### Formation energy and mean nearest-neighbour distance of crystals that contain hafnium

This table covers 6 crystals that contain hafnium. Listed are formation energy and mean nearest-neighbour distance, calculated at the PET-MAD-S 1.6 level with UPET. The mean atomic mass column is derived from the formula and was not calculated.

| crystal | mean atomic mass (u) | formation energy (eV/atom) | mean nearest-neighbour distance (Å) |
|---|---|---|---|
| SrHfI2 (P-3m1) | 130.0 | -0.53 | 3.139 |
| HfTa2WC4 (R3m) | 96.5 | -0.62 | 2.223 |
| Hf2Mo2C3N (R3m) | 74.9 | -0.72 | 2.206 |
| HfTaNbC3 (Imm2) | 81.4 | -0.87 | 2.240 |
| HfNb3N4 (R-3m) | 64.2 | -1.34 | 2.214 |
| ZrHf2TaNbN5 (Imm2) | 79.2 | -1.60 | 2.217 |

Mean nearest-neighbour distance and mean atomic mass tend to rise together: where mean nearest-neighbour distance is larger, mean atomic mass is usually higher. The tendency does not hold for HfTaNbC3 and HfTa2WC4. With mean nearest-neighbour distance values of 2.240 Å and 2.223 Å, the mean atomic mass of HfTaNbC3 is lower: 81.4 u against 96.5 u. The mean nearest-neighbour distance of HfTa2WC4 is 2.223 Å, close to 2.214 Å for HfNb3N4. Their mean atomic mass values, 96.5 u and 64.2 u, are clearly apart. Values of mean nearest-neighbour distance range from 2.206 Å for Hf2Mo2C3N to 3.139 Å for SrHfI2.